# Computed distance to the site's neighbours, change in volume per atom and maximum atomic spin moment across point defects in crystals that contain aluminium

For this screening we calculated the distance to the site's neighbours, change in volume per atom and maximum atomic spin moment of 10 point defects in crystals that contain aluminium using PBEsol as implemented in VASP, and the results are collected in the table.

| crystal | crystal structure | defect | mean distance to neighbours (Å) | change in volume (%) | max. spin moment of an atom (μB) |
|---|---|---|---|---|---|
| AlGaO3 | R32 | 25% Zn | 2.059 | 2.5 | 0.1 |
| ScAl4InN6 | Cm | Pb-doped, cell of 36 atoms | 2.253 | 3.9 | 0.1 |
| AlGa2In2P5 | R3m | Ru-doped, cell of 30 atoms | 2.265 | -0.7 | 0.4 |
| NbAlO4 | C2/m | 16.7% Sn | 2.058 | 0.9 | 0.5 |
| AlCo | NiAs type | 12.5% In | 2.646 | 3.9 | 0.7 |
| Al3AsP2 | C222 | Ti-doped, cell of 24 atoms | 2.429 | 0.7 | 0.7 |
| Al2CoPt | P4/mmm | Cu-doped, cell of 32 atoms | 2.517 | 0.6 | 0.8 |
| AlCo2Ni | I4/mmm | Pd-doped, cell of 32 atoms | 2.551 | 1.5 | 1.1 |
| Al6Ga | R-3m | Fe-doped, cell of 28 atoms | 2.767 | -2.8 | 1.4 |
| AlFe3 | Cu3Au type | 4.17% Pd | 2.598 | 1.2 | 2.3 |

The largest distance to the site's neighbours belongs to Fe-doped Al6Ga and the smallest distance to the site's neighbours to NbAlO4 with 16.7% Sn, with 2.767 Å and 2.058 Å respectively. Sorting the table by maximum atomic spin moment shows that the distance to the site's neighbours mostly increases along with it, in the sense that a larger maximum atomic spin moment tends to go with a larger distance to the site's neighbours.

Compare NbAlO4 with 16.7% Sn with Pb-doped ScAl4InN6: the maximum atomic spin moment is larger for NbAlO4 with 16.7% Sn (0.5 μB against 0.1 μB), while the distance to the site's neighbours is smaller (2.058 Å against 2.253 Å). Of all the crystals, 3 contain cobalt. Their mean distance to the site's neighbours is 2.571 Å, against 2.347 Å for the remaining ones.